We report the distance to the site's neighbours and gap between filled and empty levels of 9 point defects in crystals that contain nitrogen. All values were computed with HSE06 in the unnamed code.

```
crystal  crystal structure                      defect  mean distance to neighbours (Å)  gap between filled and empty levels (eV)
SiN2                  Pa-3  Tl-doped, cell of 48 atoms                            2.141                                      0.00
AlN               wurtzite  Br-doped, cell of 72 atoms                            2.449                                      0.07
MgGeN2              Pna2_1  Ga-doped, cell of 32 atoms                            1.933                                      0.88
GaN            zinc blende  Se-doped, cell of 32 atoms                            2.192                                      1.36
Si3N4               P6_3/m  Pd-doped, cell of 42 atoms                            1.972                                      1.53
Ge3N4               P6_3/m  Pt-doped, cell of 28 atoms                            2.000                                      1.58
MgSiN2              Pna2_1  Cl-doped, cell of 32 atoms                            2.283                                      2.04
CdCN2                 R-3m  Zn-doped, cell of 32 atoms                            2.240                                      3.42
Ge2N2O              Cmc2_1                     6.25% P                            2.240                                      4.07
```

- Br-doped AlN has the largest distance to the site's neighbours in the table, at 2.449 Å. Ga-doped MgGeN2 has the smallest, at 1.933 Å.
- In this set, the gap between filled and empty levels does not follow the distance to the site's neighbours in any clear way.
- The 3 crystals that contain germanium have a mean distance to the site's neighbours of 2.058 Å. The remaining crystals average 2.213 Å.